## Calculated surface energy and mean nearest-neighbour distance for films that contain niobium

This memo covers 13 films that contain niobium. For each one the table gives surface energy and mean nearest-neighbour distance, as calculated with SevenNet-l3i5 in SevenNet.

| crystal | crystal structure | film | surface energy (J/m²) | mean nearest-neighbour distance (Å) |
|---|---|---|---|---|
| LaNbSi2O8(100) | I-4m2 | 10.4 Å | 0.395 | 1.7418 |
| Nb2C(11-20) | CdI2 type | 4.7 Å | 2.703 | 2.1056 |
| NbW(010) | Cmme | 4.6 Å | 2.865 | 2.7000 |
| TaNbCN(11-20) | R3m | 4.7 Å | 2.488 | 2.1070 |
| LiNbO3(11-20) | R3c | 7.7 Å | 0.942 | 1.8983 |
| TaNb(110) | CsCl type | 11.6 Å | 1.907 | 2.7830 |
| NbMo(100) | Cmmm | 11.3 Å | 2.517 | 2.7176 |
| Y2ScNbO7(010) | Cm | 4.8 Å | 1.259 | 1.9622 |
| NbMoB4(11-20) | P6/mmm | 4.6 Å | 1.845 | 1.9714 |
| Sr2TiNbO6(100) | I4/m | 8.5 Å | 1.008 | 2.0516 |
| NbSiC2(11-20) | P3m1 | 6.4 Å | 1.649 | 1.8935 |
| Nb3VN4(11-20) | P-6m2 | 7.3 Å | 1.644 | 2.0739 |
| NbVO5(010) | Cm | 3.7 Å | 0.456 | 1.7685 |

The largest mean nearest-neighbour distance in the table belongs to TaNb(110), at 2.7830 Å, and the smallest to LaNbSi2O8(100), at 1.7418 Å. In most cases a larger mean nearest-neighbour distance goes along with a higher surface energy. The trend breaks for TaNb(110) and Nb2C(11-20). With 2.7830 Å against 2.1056 Å, the mean nearest-neighbour distance of TaNb(110) is larger, while its surface energy of 1.907 J/m² is lower than the 2.703 J/m² of Nb2C(11-20). Nb2C(11-20) and Nb3VN4(11-20) have nearly the same mean nearest-neighbour distance (2.1056 Å and 2.0739 Å), but their values for surface energy differ clearly: 2.703 J/m² against 1.644 J/m².